Table of longitudinal speed of sound, Poisson's ratio, transverse speed of sound and volume per atom for crystals of two elements

Below are 9 crystals of two elements with their longitudinal speed of sound, Poisson's ratio, transverse speed of sound and volume per atom. All values were calculated with PET-OMat-S using UPET.

| crystal | structure | longitudinal speed of sound (km/s) | Poisson's ratio | transverse speed of sound (km/s) | volume per atom (Å³) |
|---|---|---|---|---|---|
| FeNi4 | C2/m | 5.68 | 0.261 | 3.2 | 10.94 |
| TiMo3 | Cmmm | 5.87 | 0.341 | 2.9 | 15.87 |
| CuSe | zinc blende | 3.81 | 0.440 | 1.2 | 20.71 |
| ZrNb2 | cubic Laves | 4.59 | 0.427 | 1.6 | 20.37 |
| MnFe3 | R-3m | 5.82 | 0.292 | 3.2 | 11.19 |
| TiNi3 | Cu3Au type | 6.31 | 0.294 | 3.4 | 11.67 |
| NiPd | WC type | 4.95 | 0.360 | 2.3 | 13.31 |
| FeAg3 | Pmm2 | 3.86 | 0.347 | 1.9 | 16.54 |
| Fe7Si4 | P-6m2 | 6.33 | 0.339 | 3.1 | 11.84 |

At 0.440, the Poisson's ratio of CuSe is the highest Poisson's ratio here. The lowest Poisson's ratio is that of FeNi4, at 0.261. The volume per atom and the Poisson's ratio mostly move together, so a larger volume per atom usually means a higher Poisson's ratio. TiMo3 doesn't follow this tendency: its volume per atom is larger than that of NiPd (15.87 Å³ against 13.31 Å³), yet its Poisson's ratio is lower (0.341 against 0.360). The 4 crystals that contain iron have a mean Poisson's ratio of 0.310, the others one of 0.372.